### Table of ionisation energy and minimum direct gap for films that contain gallium

For 14 films that contain gallium, we calculated the ionisation energy and minimum direct gap with LDA, using GPAW 26.7.0. The results are collected in the table below. We used structures that had previously been relaxed with r2SCAN.

```json
[
  {"crystal": "Ga2O3(0001)", "crystal structure": "R-3c", "film": "9.0 Å", "ionisation energy (eV)": 7.052, "minimum direct gap (eV)": 2.889},
  {"crystal": "GaAlN2(11-20)", "crystal structure": "P3m1", "film": "7.9 Å", "ionisation energy (eV)": 5.965, "minimum direct gap (eV)": 2.144},
  {"crystal": "Ga4InP5(010)", "crystal structure": "Cm", "film": "3.9 Å", "ionisation energy (eV)": 5.768, "minimum direct gap (eV)": 2.004},
  {"crystal": "AgGaS2(110)", "crystal structure": "I-42d", "film": "6.1 Å", "ionisation energy (eV)": 6.178, "minimum direct gap (eV)": 1.960},
  {"crystal": "GaAs(001)", "crystal structure": "Pa-3", "film": "3.5 Å", "ionisation energy (eV)": 5.547, "minimum direct gap (eV)": 1.879},
  {"crystal": "AlGaAsP(11-20)", "crystal structure": "P3m1", "film": "9.8 Å", "ionisation energy (eV)": 5.522, "minimum direct gap (eV)": 1.452},
  {"crystal": "Li3AlGa2Se3S3(010)", "crystal structure": "Cm", "film": "16.5 Å", "ionisation energy (eV)": 5.638, "minimum direct gap (eV)": 1.247},
  {"crystal": "GaTlSe2(100)", "crystal structure": "I4/mcm", "film": "8.0 Å", "ionisation energy (eV)": 6.041, "minimum direct gap (eV)": 0.908},
  {"crystal": "AlGa2As3(100)", "crystal structure": "Imm2", "film": "6.0 Å", "ionisation energy (eV)": 5.373, "minimum direct gap (eV)": 0.746},
  {"crystal": "Ga3Sb2As(100)", "crystal structure": "I-4m2", "film": "4.2 Å", "ionisation energy (eV)": 5.024, "minimum direct gap (eV)": 0.717},
  {"crystal": "Al2GaN3(11-20)", "crystal structure": "P-3m1", "film": "8.7 Å", "ionisation energy (eV)": 4.958, "minimum direct gap (eV)": 0.598},
  {"crystal": "Ga2AsN(11-20)", "crystal structure": "R3m", "film": "5.4 Å", "ionisation energy (eV)": 5.162, "minimum direct gap (eV)": 0.561},
  {"crystal": "Ga5As4P(100)", "crystal structure": "Imm2", "film": "6.0 Å", "ionisation energy (eV)": 5.324, "minimum direct gap (eV)": 0.540},
  {"crystal": "GaIn2SbAs2(010)", "crystal structure": "Imm2", "film": "19.3 Å", "ionisation energy (eV)": 4.670, "minimum direct gap (eV)": 0.252}
]
```

At the top end of the minimum direct gap values sits Ga2O3(0001) with 2.889 eV. At the bottom end is GaIn2SbAs2(010) with 0.252 eV. Crystals with a higher ionisation energy tend to have a larger minimum direct gap as well, though not necessarily without exceptions.

One exception is given by GaTlSe2(100) and GaAs(001): the ionisation energy is higher for GaTlSe2(100) (6.041 eV) than for GaAs(001) (5.547 eV), while the minimum direct gap is smaller for GaTlSe2(100) (0.908 eV) than for GaAs(001) (1.879 eV). A second exception is AgGaS2(110), which has a higher ionisation energy than GaAlN2(11-20) (6.178 eV against 5.965 eV), yet its minimum direct gap is smaller than that of GaAlN2(11-20) (1.960 eV against 2.144 eV).